### Crystals that contain arsenic and their transverse speed of sound and density

The numbers below are calculated, not measured. They give transverse speed of sound and density for 10 crystals that contain arsenic, from vdW-DF-cx runs in SIESTA. The mean atomic mass follows from the formula alone. The calculations don't give it.

| crystal | transverse speed of sound (km/s) | density (g/cm³) | mean atomic mass (u) |
|---|---|---|---|
| RbSr3AsSe2 (P4/mmm) | 2.2 | 3.841 | 83 |
| ScPdAs (half-Heusler) | 2.4 | 6.641 | 75 |
| InAs (zinc blende) | 2.2 | 5.415 | 95 |
| In2AsP (P-4m2) | 2.3 | 5.037 | 84 |
| NaLi2As (Heusler) | 2.9 | 2.730 | 28 |
| Al2SbAs (P-4m2) | 2.9 | 3.928 | 63 |
| In2CdSiAs4 (I-42m) | 2.2 | 5.211 | 84 |
| AlGa2As3 (I-4m2) | 3.0 | 4.582 | 65 |
| GaAs (zinc blende) | 2.8 | 5.086 | 72 |
| InAs (rock salt) | 2.0 | 6.777 | 95 |

The transverse speed of sound ranges from 2.0 km/s for InAs (rock salt) to 3.0 km/s for AlGa2As3. Crystals with a higher transverse speed of sound mostly have a lower mean atomic mass. It's a tendency, not a rule. Compare In2AsP with RbSr3AsSe2. In2AsP has a higher transverse speed of sound (2.3 km/s against 2.2 km/s). Its mean atomic mass, though, is higher: 84 u against 83 u. Of these crystals, 4 contain indium. Their mean transverse speed of sound is 2.2 km/s, against 2.7 km/s for the rest.